We calculated the band gaps of 8 crystals of space group I4/m. The method was LDA (VWN). The calculations ran in FLEUR. The crystal structures were relaxed beforehand with r2SCAN. Unlike the other values, the mean atomic mass is fixed by the formula.

```
crystal    mean atomic mass (u)  band gap (eV)
CsRb2ScF6                    46           5.74
Sr2ZrSnO6                    48           4.04
CsScTl2F6                    70           3.91
Al2TeSe4                     71           1.34
Ag4TeSe5                     95           0.00
Hf5Se4                      134           0.00
Zr5Se4                       86           0.00
TiAu4                       167           0.00
```

CsScTl2F6 and Al2TeSe4 have nearly the same mean atomic mass: 70 u and 71 u. Their band gaps differ clearly: 3.91 eV and 1.34 eV. Crystals with a higher mean atomic mass mostly have a smaller band gap. Averaged over the 4 crystals that contain selenium, the band gap is 0.34 eV. Averaged over the others, it is 3.42 eV.